For 9 crystals that contain tantalum I have put together the volume per atom and density below. None of these numbers are measured. They come from PBEsol calculations run in VASP 6.6.1. Only the mean atomic mass is not a calculated value here. It is taken from the formula of each crystal.

| crystal | structure | volume per atom (Å³) | mean atomic mass (u) | density (g/cm³) |
|---|---|---|---|---|
| Ta6PtRh | P4/mmm | 16.8 | 173 | 17.06 |
| Ta4C3 | R3m | 12.1 | 109 | 14.85 |
| Ta3NbC4 | Cmmm | 11.0 | 85 | 12.93 |
| HfTa2NbC4 | R3m | 11.3 | 85 | 12.57 |
| Hf2Ta3Nb2C7 | I4mm | 11.3 | 84 | 12.29 |
| Ta3NbSe6 | Pm | 19.4 | 111 | 9.49 |
| SrTaNO2 | Ama2 | 13.0 | 63 | 8.06 |
| TaNbO4 | Cmmm | 11.7 | 56 | 8.01 |
| TiTa3Si8 | C222 | 14.2 | 68 | 7.95 |

Ta6PtRh has the highest density in the table, at 17.06 g/cm³. The lowest density belongs to TiTa3Si8, at 7.95 g/cm³. There is a tendency for a higher mean atomic mass to go with a higher density. It is a tendency, not a strict rule. The tendency does not hold for Ta3NbSe6 and Ta3NbC4. Although Ta3NbSe6 has a higher mean atomic mass (111 u against 85 u), its density (9.49 g/cm³) is lower than that of Ta3NbC4 (12.93 g/cm³). The reason Ta3NbSe6 ends up less dense than Ta3NbC4, despite heavier atoms, is the room each atom occupies. In Ta3NbSe6 it is 19.4 Å³ per atom, in Ta3NbC4 only 11.0 Å³. Density is simply mean atomic mass over volume per atom, and here the volume wins. With a mean atomic mass of 109 u, Ta4C3 is very close to Ta3NbSe6 at 111 u. Even so, the density of Ta4C3 is 14.85 g/cm³, clearly apart from the 9.49 g/cm³ of Ta3NbSe6. If you separate out the 4 crystals that contain carbon, their mean density is 13.16 g/cm³, compared with 10.11 g/cm³ for the rest.